# Table of band gap and mean nearest-neighbour distance for films with (11-20) faces

The band gap and mean nearest-neighbour distance shown here for 16 films with (11-20) faces are calculated values. The unnamed code was used, with PBE as the method.

<table>
<tr><th>crystal</th><th>crystal structure</th><th>film</th><th>band gap (eV)</th><th>mean nearest-neighbour distance (Å)</th></tr>
<tr><td>LaI(11-20)</td><td>NiAs type</td><td>9.9 Å</td><td>0.000</td><td>3.26</td></tr>
<tr><td>Cd5Te4Se(11-20)</td><td>R3m</td><td>6.9 Å</td><td>1.432</td><td>2.76</td></tr>
<tr><td>ZnCdTe2(11-20)</td><td>P3m1</td><td>9.0 Å</td><td>1.729</td><td>2.70</td></tr>
<tr><td>ZnCd3Te2Se2(11-20)</td><td>P3m1</td><td>4.4 Å</td><td>2.263</td><td>2.60</td></tr>
<tr><td>AlGa2In2As5(11-20)</td><td>R3m</td><td>8.4 Å</td><td>1.077</td><td>2.52</td></tr>
<tr><td>CoRh(11-20)</td><td>WC type</td><td>8.0 Å</td><td>0.000</td><td>2.48</td></tr>
<tr><td>Al3Ni2Pt2Ge3(11-20)</td><td>–</td><td>8 Å, Ge at the surface</td><td>0.000</td><td>2.47</td></tr>
<tr><td>GaInAsP(11-20)</td><td>R3m</td><td>10.4 Å</td><td>0.994</td><td>2.44</td></tr>
<tr><td>Al4GaAs4P(11-20)</td><td>R3m</td><td>4.0 Å</td><td>1.918</td><td>2.39</td></tr>
<tr><td>Ga3InP4(11-20)</td><td>P3m1</td><td>7.9 Å</td><td>1.727</td><td>2.37</td></tr>
<tr><td>GaP(11-20)</td><td>wurtzite</td><td>5.8 Å</td><td>1.151</td><td>2.35</td></tr>
<tr><td>InB3Sb2P2(11-20)</td><td>R3m</td><td>7.4 Å</td><td>0.606</td><td>2.12</td></tr>
<tr><td>HfTaNb2C3(11-20)</td><td>R3m</td><td>4.8 Å</td><td>0.000</td><td>2.11</td></tr>
<tr><td>ScInN2(11-20)</td><td>P3m1</td><td>8.9 Å</td><td>1.223</td><td>2.08</td></tr>
<tr><td>CoAgO2(11-20)</td><td>P6_3/mmc</td><td>4.3 Å</td><td>0.000</td><td>1.91</td></tr>
<tr><td>GaAlN2(11-20)</td><td>P3m1</td><td>6.3 Å</td><td>2.160</td><td>1.85</td></tr>
</table>

For LaI(11-20), a mean nearest-neighbour distance of 3.26 Å is calculated, which is the largest in the table. The smallest mean nearest-neighbour distance is that of GaAlN2(11-20), 1.85 Å. Between band gap and mean nearest-neighbour distance, no clear connection can be made out for these crystals.